## Volume per atom and density of states near the Fermi level: results for crystals of space group P6/mmm

Calculations with PBE in VASP gave volume per atom and density of states near the Fermi level for 18 crystals of space group P6/mmm, as tabulated below.

```
crystal,volume per atom (Å³),DOS within 0.2 eV of the Fermi level (states/eV per atom)
LuTi5,20.06,1.95
LaNi3Pb2,20.31,1.13
ZrRu3B2,12.73,0.84
FeSi,13.01,0.71
ScCo3P2,12.43,0.64
ZrP2,16.46,0.64
CaLi5,24.35,0.60
ScCo3B2,10.24,0.56
AgPb2,28.08,0.52
LaCu3Sn2,20.45,0.51
BaAu5,22.84,0.49
LaAg3Si2,20.00,0.48
YP2,18.73,0.40
YZn4Au,17.80,0.40
Ag2Hg,19.68,0.32
InC6,16.06,0.23
Hg,30.16,0.14
MgC6,17.65,0.09
```

- Values of density of states near the Fermi level range from 0.09 states/eV per atom for MgC6 to 1.95 states/eV per atom for LuTi5.
- No clear link between volume per atom and density of states near the Fermi level appears in these data.
- With almost equal volume per atom (20.06 Å³, 19.68 Å³), LuTi5 and Ag2Hg still differ in density of states near the Fermi level, at 1.95 states/eV per atom and 0.32 states/eV per atom.